Below are the shear modulus, volume per atom and elastic constant C44 of 11 crystals that contain silicon. Every value was computed with PET-MAD-S 1.6 using UPET 0.3.1.

```
crystal      structure  shear modulus (GPa)  volume per atom (Å³)  C44 (GPa)
ZnSiBi2           P3m1                18.81                  31.1       16.7
Si6GeSn3           R3m                36.68                  24.5       33.0
Si14GeSn         P-42m                50.55                  21.1       62.5
YAgSi            P-62m                52.10                  20.1       62.4
TaSi2Ge2C         P3m1                44.28                  18.3       34.3
La2Pd3IrSi4       P4mm                42.43                  18.2       54.3
ZnCu2SiS4          I-4                32.88                  17.9       46.0
TiNb2Si2        P4/mbm               111.63                  15.6      113.0
Pd6Si2Ge           P-6                41.57                  14.4       71.8
WSiC2           P6_3mc               110.23                  11.4       81.2
Si4GeC5            R3m               170.30                  10.7      150.1
```

- On the whole, crystals with a higher elastic constant C44 have a smaller volume per atom, though the trend is not strict.
- This does not hold for Si14GeSn and ZnCu2SiS4. The elastic constant C44 of Si14GeSn is higher (62.5 GPa against 46.0 GPa), but its volume per atom of 21.1 Å³ is larger than the 17.9 Å³ of ZnCu2SiS4.
- The volume per atom is largest for ZnSiBi2 and smallest for Si4GeC5, at 31.1 Å³ and 10.7 Å³ respectively.
- The 3 crystals that contain carbon have a mean volume per atom of 13.5 Å³, compared with 20.4 Å³ for the rest.